Calculated density and minimum direct gap of crystals that contain calcium

This table covers 6 crystals that contain calcium. The density and minimum direct gap shown for each were computed with PBEsol, and the runs were done in the unnamed plane-wave code.

| crystal | density (g/cm³) | minimum direct gap (eV) |
|---|---|---|
| CaZr2PbO6 (I-42m) | 6.5 | 3.31 |
| CaZrTiPbO6 (Pmm2) | 6.0 | 3.00 |
| BaCaZr2O6 (P4/mmm) | 5.3 | 3.49 |
| Ca2TiSiO6 (Fm-3m) | 4.1 | 2.50 |
| CaS (rock salt) | 2.7 | 3.00 |
| Ca2Si (Pnma) | 2.3 | 0.15 |

In this table, BaCaZr2O6 has the largest minimum direct gap, at 3.49 eV, and Ca2Si the smallest, at 0.15 eV. If you sort the crystals by density, the minimum direct gap mostly increases along with it, though a few crystals break the pattern. The trend does not hold for CaZr2PbO6 and BaCaZr2O6. With 6.5 g/cm³ against 5.3 g/cm³, CaZr2PbO6 has the higher density, and still its minimum direct gap, at 3.31 eV, is smaller than that of BaCaZr2O6, at 3.49 eV.